### The distance to the site's neighbours and change in volume per atom of point defects in crystals that contain molybdenum from calculation

For 9 point defects in crystals that contain molybdenum, the distance to the site's neighbours and change in volume per atom were computed with LAMMPS using EAM. The values are collected in the table below.

| crystal | crystal structure | defect | mean distance to neighbours (Å) | change in volume (%) |
|---|---|---|---|---|
| Mo | bcc | 3.12% W | 2.733 | 0.1 |
| TiMo7 | Cmmm | Ta-doped, cell of 32 atoms | 2.735 | 0.0 |
| WMo3 | Immm | 6.67% Ta | 2.741 | 0.6 |
| WMo2 | CdI2 type | 16.7% Zr | 2.779 | 1.3 |
| TaMo4 | I4/m | Zr-doped, cell of 25 atoms | 2.779 | 0.6 |
| TaMo | Cmmm | W-doped, cell of 32 atoms | 2.787 | -0.3 |
| Ta2W2Mo | R3m | Ti-doped, cell of 35 atoms | 2.794 | 0.3 |
| PtMo3 | Pm-3n | Au-doped, cell of 32 atoms | 2.833 | 0.4 |
| ZrMo2 | I4_1/amd | Ti-doped, −0.8% biaxial strain in the (001) plane, cell of 24 atoms | 3.149 | -0.3 |

The distance to the site's neighbours gives little indication of the change in volume per atom here. The crystals WMo2 with 16.7% Zr and W-doped TaMo have nearly the same distance to the site's neighbours (2.779 Å and 2.787 Å), yet they differ clearly in change in volume per atom, with 1.3 % and -0.3 %. The distance to the site's neighbours ranges from 2.733 Å for Mo with 3.12% W to 3.149 Å for Ti-doped ZrMo2.